## Crystals that contain barium compared by degree of spin polarisation near the Fermi level and net spin moment per atom

Using GPAW at the PBE level, we have calculated the degree of spin polarisation near the Fermi level and net spin moment per atom of 15 crystals that contain barium, and the table below sets them side by side. The starting point for these calculations was a set of structures already relaxed with PBEsol. Unlike the other columns, the mean atomic mass is not calculated but simply read off from the formula.

| crystal | structure | degree of spin polarisation (%) | net moment per atom (μB) | mean atomic mass (u) |
|---|---|---|---|---|
| BaYMnCuO5 | P4mm | 68.65 | 0.414 | 47 |
| Ba2CuI2Cl4 | I4/mmm | 3.55 | 0.029 | 82 |
| BaMnPd2 | P4/mmm | 12.07 | 1.122 | 101 |
| Ba2MnFeO6 | P4/mmm | 48.10 | 0.671 | 48 |
| BaFeO3 | cubic perovskite | 22.89 | 0.697 | 48 |
| Ba2CoMoO6 | P4/mmm | 58.88 | 0.280 | 53 |
| Ba2SrIrO6 | Fm-3m | 28.21 | 0.266 | 65 |
| Ba2CoHgO4 | P4/mmm | 49.57 | 0.224 | 75 |
| BaMnAu2 | P4/mmm | 42.97 | 1.046 | 147 |
| BaRuO3 | cubic perovskite | 0.16 | 0.309 | 57 |
| BaFeTeS | Pmm2 | 59.05 | 0.715 | 88 |
| BaTi2Sb2S | P4/mmm | 24.66 | 0.274 | 85 |
| BaYCrCuO5 | P4mm | 77.76 | 0.306 | 47 |
| Ba2FeMoO6 | P4/mmm | 34.34 | 0.377 | 52 |
| BaMnCu2 | P4/mmm | 32.68 | 0.983 | 80 |

Within this set of crystals, the net spin moment per atom and the mean atomic mass vary without any clear connection between them. In the table, BaMnPd2 has the largest net spin moment per atom and Ba2CuI2Cl4 the smallest, with values of 1.122 μB and 0.029 μB respectively.

Whether all of these crystals can be made is not something calculations of this kind reveal, and some exist only on paper.